## Point defects in crystals that contain molybdenum and their calculated maximum shift of a host atom and defect formation energy

For 14 point defects in crystals that contain molybdenum, the maximum shift of a host atom and defect formation energy given here were obtained from PBEsol calculations carried out with the unnamed plane-wave code.

```
crystal     crystal structure                                                       defect  max. shift of a host atom (Å)  defect formation energy (eV)
NbMoN2                  P-6m2                          Mo-on-Nb antisite, cell of 36 atoms                          0.014                          1.43
TiMo6                    C2/m                  Mo vacancy (next to 8 Mo), cell of 27 atoms                          0.043                          3.42
Sr2AlMoO6               Fm-3m                                 Sr vacancy, cell of 39 atoms                          0.061                          4.10
Al8NiCuMo2             P4/mmm  Cu-on-Mo antisite (next to 8 Al and 2 Cu), cell of 24 atoms                          0.080                          1.93
MoN                  P6_3/mmc                   Mo vacancy (site 2 of 2), cell of 31 atoms                          0.091                          0.42
TiCo6Mo                 P-6m2                   Co vacancy (site 1 of 2), cell of 23 atoms                          0.103                          2.23
Ti2MoSi2               P4/mbm                                 Mo vacancy, cell of 39 atoms                          0.115                          3.01
AgMo3                    P2/m                          Mo-on-Ag antisite, cell of 24 atoms                          0.116                          0.49
Al10WMo                  P312                   Al vacancy (site 5 of 5), cell of 35 atoms                          0.144                          2.18
Ti3Mo3P4C2              P-3m1                            P-on-C antisite, cell of 48 atoms                          0.158                         −0.85
TiMoN2                   C2/m                   Mo vacancy (site 3 of 3), cell of 31 atoms                          0.160                          2.47
MoO3                   P2_1/c                             H interstitial, cell of 33 atoms                          0.260                         −0.89
Sr4AlMoO8                Cmmm                            Al interstitial, cell of 29 atoms                          0.524                          2.26
WMoO6                  P4/nmm                    O vacancy (next to 1 W), cell of 31 atoms                          0.594                          2.33
```

No evident connection between the maximum shift of a host atom and the defect formation energy emerges from these data. Among the 4 crystals that contain oxygen, the maximum shift of a host atom averages 0.360 Å, whereas the others give a mean of 0.102 Å. Only neutral defects are treated, and the energies assume that atoms are exchanged with the pure elements.